## Calculated gap between filled and empty levels and maximum atomic spin moment of point defects in crystals that contain oxygen

We calculate the gap between filled and empty levels and maximum atomic spin moment of 8 point defects in crystals that contain oxygen with r2SCAN+D3(BJ)-ATM in the unnamed plane-wave code, and the table below gives the results.

| crystal | crystal structure | defect | gap between filled and empty levels (eV) | max. spin moment of an atom (μB) |
|---|---|---|---|---|
| InHO2 | Pmn2_1 | F interstitial, cell of 33 atoms | 0.831 | 0.31 |
| Al4Bi2O9 | Pbam | Ti-doped, cell of 30 atoms | 0.997 | 0.64 |
| LaY3O6 | P3m1 | Zr-doped, cell of 40 atoms | 0.000 | 0.15 |
| ZnGeO3 | Pnma | Ga-doped, cell of 40 atoms | 0.000 | 0.06 |
| Bi2SiO5 | Cmc2_1 | Sb-doped, cell of 32 atoms | 0.625 | 0.19 |
| CaTa4O11 | P6_322 | Zr-doped, cell of 32 atoms | 0.553 | 0.41 |
| La2MgGeO6 | R-3 | In-doped, cell of 40 atoms | 0.000 | 0.07 |
| Mg2ZnO3 | P-3m1 | Zn vacancy, cell of 23 atoms | 0.000 | 0.23 |

In most cases, a larger gap between filled and empty levels goes with a larger maximum atomic spin moment. The F interstitial in InHO2 and Zr-doped CaTa4O11 go against this tendency: the F interstitial in InHO2 has the larger gap between filled and empty levels (0.831 eV against 0.553 eV), yet its maximum atomic spin moment is smaller, 0.31 μB against 0.41 μB.